The table below lists the volume per atom, minimum optical phonon frequency and maximum zone-centre phonon frequency without LO shift of 8 crystals of two elements, as calculated with PW91 in GPAW.

| crystal | structure | volume per atom (Å³) | min. optical phonon at Γ (cm⁻¹) | max. phonon at Γ, no LO shift (cm⁻¹) |
|---|---|---|---|---|
| NiSi2 | fluorite | 13.5 | 291 | 308.33 |
| Si3N4 | I-43d | 9.8 | 277 | 911.13 |
| Fe3Ge | Cu3Au type | 12.1 | 165 | 272.81 |
| CuIr | P4/mmm | 13.5 | 150 | 233.87 |
| GaAs | wurtzite | 23.9 | 55 | 258.42 |
| CsK3 | Fm-3m | 81.4 | 46 | 63.19 |
| HfO2 | P4_2/nmc | 11.3 | 28 | 654.39 |
| VF2 | rutile | 12.7 | 15 | 453.66 |

The largest volume per atom in the table belongs to CsK3 (81.4 Å³). The smallest belongs to Si3N4 (9.8 Å³). The maximum zone-centre phonon frequency without LO shift tends to decrease as the volume per atom increases. Crystals whose volume per atom is larger mostly show a lower maximum zone-centre phonon frequency without LO shift. This does not hold for NiSi2 and Fe3Ge. The volume per atom is 13.5 Å³ for NiSi2 and 12.1 Å³ for Fe3Ge, whereas the maximum zone-centre phonon frequency without LO shift is 308.33 cm⁻¹ for NiSi2 and 272.81 cm⁻¹ for Fe3Ge, so that the maximum zone-centre phonon frequency without LO shift of NiSi2 is higher.